Here we have calculated the elastic constant C44, longitudinal speed of sound, elastic constant C11 and elastic constant C13 for 10 crystals of space group P6/mmm, using PBEsol as the method and the unnamed code as the program, and collected the results in a table.

```
crystal   C44 (GPa)  longitudinal speed of sound (km/s)  C11 (GPa)  C13 (GPa)
SrPd5            60                               4.661        188         95
YGa2             63                               5.050        191         47
Ti               56                               6.529        206         58
ThCo2H2          38                               4.440        230        109
SrGa2Ir3         83                               4.638        258        130
Mn3Ge2Pb         76                               5.203        263         73
GaIr3Ge2         79                               4.893        314        133
ZrNbB4          260                               9.464        601        155
MoB2            164                               8.580        620        236
VB2             243                              11.069        712        135
```

If we sort the table by elastic constant C11, VB2 comes out on top with 712 GPa, and SrPd5 sits at the bottom with 188 GPa. As a rule of thumb for this table, a higher elastic constant C11 mostly comes with a higher elastic constant C13, even if not every pair of crystals follows it. An exception can be found in Ti and SrPd5. With 206 GPa, Ti has a higher elastic constant C11 than SrPd5 with 188 GPa, yet its elastic constant C13 (58 GPa) is lower than the elastic constant C13 of SrPd5 (95 GPa). If we separate the crystals that contain boron from the others, we find a mean elastic constant C11 of 644 GPa for these 3 and 236 GPa for the remaining ones.